Computed effective hole mass and effective electron mass for crystals that contain tantalum

Below are effective hole mass and effective electron mass of 7 crystals that contain tantalum. The values come from PBE calculations run in CP2K. Geometry came from a prior PBEsol relaxation. Unlike the other columns, mean atomic mass is fixed by the formula.

```
crystal	hole mass (mₑ)	mean atomic mass (u)	electron mass (mₑ)
YTaO4 (P2_1)	1.810	55.6	1.4
Li2Ta2PbO7 (I4/mmm)	0.973	57.9	0.5
Ta2Sn2Pb4O13 (Imm2)	1.212	77.9	0.3
TaNbAg2O6 (R-3)	1.850	58.6	0.5
ScTaO4 (I4_1md)	2.054	48.3	0.9
Ta2ZnO6 (P4_2/mnm)	1.795	58.1	0.9
Sc3TaO7 (C222_1)	1.945	38.9	1.5
```

A higher mean atomic mass generally goes with a smaller effective electron mass, though not in every case. YTaO4 and ScTaO4 go against this tendency. YTaO4 has the higher mean atomic mass (55.6 u against 48.3 u), yet its effective electron mass is larger: 1.4 mₑ against 0.9 mₑ. At the top of the effective electron mass range is Sc3TaO7 with 1.5 mₑ. At the bottom is Ta2Sn2Pb4O13 with 0.3 mₑ.